Data brief on crystals that contain nitrogen: volume per atom, minimum direct gap and effective electron mass

This brief covers 18 crystals that contain nitrogen. The volume per atom, minimum direct gap and effective electron mass in the table come from my r2SCAN calculations in the unnamed code.

| crystal | structure | volume per atom (Å³) | minimum direct gap (eV) | electron mass (mₑ) |
|---|---|---|---|---|
| Ga2In3N5 | Imm2 | 13.8 | 0.45 | 0.061 |
| ScIn5N6 | P3m1 | 15.4 | 0.58 | 0.100 |
| ScIn3N4 | P3m1 | 15.3 | 0.88 | 0.136 |
| Y2Sc3Al2InN8 | Pmm2 | 11.7 | 1.09 | 0.355 |
| AlGa2N3 | C2/m | 9.0 | 1.51 | 0.249 |
| Al5AsP3N | Imm2 | 18.4 | 1.59 | 0.334 |
| Sc4InN5 | R-3m | 11.6 | 1.79 | 0.416 |
| YSc2Al2N5 | R-3m | 10.8 | 1.84 | 0.336 |
| Sc3InN4 | R-3m | 11.7 | 2.03 | 0.460 |
| YGaN2 | P-4m2 | 14.6 | 2.14 | 0.231 |
| Sc3In2N5 | R-3m | 11.9 | 2.22 | 0.644 |
| La2SeNF | C2/m | 22.1 | 2.68 | 1.034 |
| Sc3Al3Ga5BN12 | P31m | 11.3 | 2.75 | 0.275 |
| NaLi3H8N4 | C2 | 8.9 | 3.28 | 0.533 |
| Ca2H3NO6 | P-62m | 9.6 | 3.92 | 1.974 |
| SiGeN2O | P2_1 | 12.8 | 4.48 | 0.419 |
| AlN | zinc blende | 10.4 | 4.84 | 0.374 |
| PNO | I2_12_12_1 | 12.4 | 6.28 | 0.710 |

As a rule, the effective electron mass is larger where the minimum direct gap is larger, with some exceptions. I note an exception in YGaN2 and Y2Sc3Al2InN8. The minimum direct gap is 2.14 eV for YGaN2 and 1.09 eV for Y2Sc3Al2InN8, and the effective electron mass is 0.231 mₑ and 0.355 mₑ, so the effective electron mass of YGaN2 is smaller. A second exception: Sc3Al3Ga5BN12 has the larger minimum direct gap (2.75 eV against 1.79 eV for Sc4InN5), yet its effective electron mass is smaller (0.275 mₑ against 0.416 mₑ). For the 3 entries that contain oxygen, the mean effective electron mass comes to 1.034 mₑ. For the others it is 0.369 mₑ. Of all entries, Ca2H3NO6 shows the largest effective electron mass, 1.974 mₑ. At the other end is Ga2In3N5, with 0.061 mₑ.